**Table: formation energy and band gap of crystals of space group R-3c**

The table below lists the formation energy and band gap of 6 crystals of space group R-3c, calculated with PBE in ABINIT 10.8.3. The mean atomic mass is not a result of the calculations. It follows directly from the chemical formula. With PBE, calculated band gaps generally come out smaller than those measured.

<table>
<tr><th>crystal</th><th>mean atomic mass (u)</th><th>formation energy (eV/atom)</th><th>band gap (eV)</th></tr>
<tr><td>AlBiO3</td><td>57</td><td>−2.0129</td><td>2.501</td></tr>
<tr><td>Al2S3</td><td>30</td><td>−1.0398</td><td>2.456</td></tr>
<tr><td>YAlO3</td><td>33</td><td>−3.2612</td><td>5.066</td></tr>
<tr><td>Ag2Br3</td><td>91</td><td>−0.3510</td><td>0.000</td></tr>
<tr><td>Ag2Cl3</td><td>64</td><td>−0.4254</td><td>0.000</td></tr>
<tr><td>Ag2I3</td><td>119</td><td>−0.2527</td><td>0.000</td></tr>
</table>

The 3 crystals that contain aluminium have a mean band gap of 3.341 eV, compared with 0.000 eV for the others. There is a general tendency for the band gap to fall as the formation energy rises: a higher formation energy mostly goes with a smaller band gap.